**Density and mean nearest-neighbour distance of crystals that contain sulfur**

The table lists the density and mean nearest-neighbour distance of 18 crystals that contain sulfur, calculated with PBE+D3(BJ) in VASP. The mean atomic mass follows from the formula of each crystal and therefore does not depend on the calculations.

| crystal | density (g/cm³) | mean atomic mass (u) | mean nearest-neighbour distance (Å) |
|---|---|---|---|
| SnTeS (P6_3mc) | 6.0 | 92.8 | 2.818 |
| TaVSnS6 (P312) | 5.1 | 60.3 | 2.432 |
| Pt2Se3S (P2_1/m) | 9.5 | 109.9 | 2.461 |
| NbW2MoS8 (Pmm2) | 6.4 | 67.8 | 2.410 |
| TiMoSeS3 (P3m1) | 4.8 | 53.2 | 2.431 |
| AlGa2InS6 (R3) | 4.2 | 47.4 | 2.395 |
| GaInSeS (P6_3mc) | 4.9 | 73.9 | 2.510 |
| TiWSeS3 (Cm) | 6.2 | 67.8 | 2.422 |
| In2CdAg2S5 (P3m1) | 4.7 | 71.8 | 2.467 |
| TaMoSeS3 (P3m1) | 6.7 | 75.3 | 2.454 |
| PdPtTe2SeS (Pm) | 8.8 | 111.3 | 2.542 |
| Mo2Te2SeS (P3m1) | 7.3 | 93.0 | 2.586 |
| Mo4Te4Se3S (P3m1) | 7.5 | 96.9 | 2.591 |
| Re3WSe5S3 (Pm) | 9.1 | 102.8 | 2.452 |
| PtSnTe2S2 (P3m1) | 7.6 | 105.5 | 2.661 |
| TaFeS4 (P-6m2) | 5.9 | 60.8 | 2.366 |
| ReMo3S8 (Pmm2) | 5.9 | 60.9 | 2.392 |
| ZrPb3Se4S4 (P3m1) | 6.6 | 96.4 | 2.747 |

There is a general tendency for the density to be higher where the mean atomic mass is higher. In2CdAg2S5 and TaFeS4 run against this tendency. Although the mean atomic mass of In2CdAg2S5 is higher, 71.8 u as against 60.8 u, its density (4.7 g/cm³) is lower than that of TaFeS4 (5.9 g/cm³). Compared with TaFeS4, In2CdAg2S5 has heavier atoms and nevertheless a lower density. This is explained by the volume per atom, which is 25.600 Å³ for In2CdAg2S5 and 17.261 Å³ for TaFeS4. In the ratio of mass to volume, the volume difference dominates. Averaged over the 3 crystals that contain platinum, the density is 8.6 g/cm³, compared with 6.1 g/cm³ for the rest.